The table below lists 6 crystals that contain antimony with their entropy at 298 K, Young's modulus and elastic constant C44. All values were calculated with LDA in VASP.

| crystal | entropy at 298 K (J/(K·mol of atoms)) | Young's modulus (GPa) | C44 (GPa) |
|---|---|---|---|
| Na3Sb (Fm-3m) | 42 | 33.66 | 29 |
| Li3Sb (Fm-3m) | 26 | 70.20 | 53 |
| AlSb (zinc blende) | 33 | 75.65 | 38 |
| Li2PdSb (F-43m) | 30 | 88.72 | 63 |
| MgPtSb (half-Heusler) | 36 | 103.99 | 42 |
| MgNiSb (half-Heusler) | 31 | 133.57 | 51 |

If you compare pairs of crystals, the one with the higher entropy at 298 K mostly has the lower elastic constant C44. An example that breaks the pattern: Li2PdSb (entropy at 298 K 30 J/(K·mol of atoms), elastic constant C44 63 GPa) and Li3Sb (entropy at 298 K 26 J/(K·mol of atoms), elastic constant C44 53 GPa). Although the entropy at 298 K of Li2PdSb is higher, its elastic constant C44 is higher. Na3Sb comes out on top in entropy at 298 K, at 42 J/(K·mol of atoms), while Li3Sb sits at the bottom with 26 J/(K·mol of atoms).